The table below lists the band gaps of 7 crystals of space group I-42d that contain sulfur, calculated with SCAN in VASP. All calculations used structures previously relaxed at the r2SCAN level. Unlike the other columns, the mean atomic mass came directly from the composition.

| crystal | band gap (eV) | mean atomic mass (u) |
|---|---|---|
| LiInS2 | 2.674 | 46 |
| AlAgS2 | 2.458 | 50 |
| NaInS2 | 2.472 | 50 |
| AgGaS2 | 1.456 | 60 |
| CuInS2 | 0.328 | 61 |
| InAgS2 | 0.734 | 72 |
| InAuS2 | 0.000 | 94 |

Of all entries, LiInS2 had the largest band gap (2.674 eV) and InAuS2 the smallest (0.000 eV). As a rule, where the band gap was larger, the mean atomic mass was lower. The trend did not hold for InAgS2 compared with CuInS2. Although InAgS2 had the larger band gap (0.734 eV versus 0.328 eV), its mean atomic mass (72 u) was higher than that of CuInS2 (61 u).